For 6 crystals of space group Pm-3n, the table gives the lattice parameter a and formation energy as calculated with PBEsol in ABINIT. We take the mean atomic mass from the formula, so it does not depend on the calculations.

| crystal | mean atomic mass (u) | a (Å) | formation energy (eV/atom) |
|---|---|---|---|
| Ta3Pd | 162.3 | 5.136 | −0.18 |
| PtMo3 | 120.7 | 4.957 | −0.12 |
| Mo3Sn | 101.6 | 5.068 | 0.02 |
| Nb3Sb | 100.1 | 5.240 | −0.34 |
| NiMo3 | 86.6 | 4.832 | 0.03 |
| Nb3Al | 76.4 | 5.145 | −0.18 |

The data show a broad trend in which the lattice parameter a is smaller where the formation energy is higher. Mo3Sn departs from this trend: its formation energy is higher than that of PtMo3 (0.02 eV/atom against −0.12 eV/atom), yet its lattice parameter a is larger (5.068 Å against 4.957 Å).

Nb3Sb has the largest lattice parameter a in the table (5.240 Å), and NiMo3 has the smallest lattice parameter a (4.832 Å). For the 3 crystals that contain molybdenum, we find a mean lattice parameter a of 4.952 Å. The remaining crystals average 5.174 Å.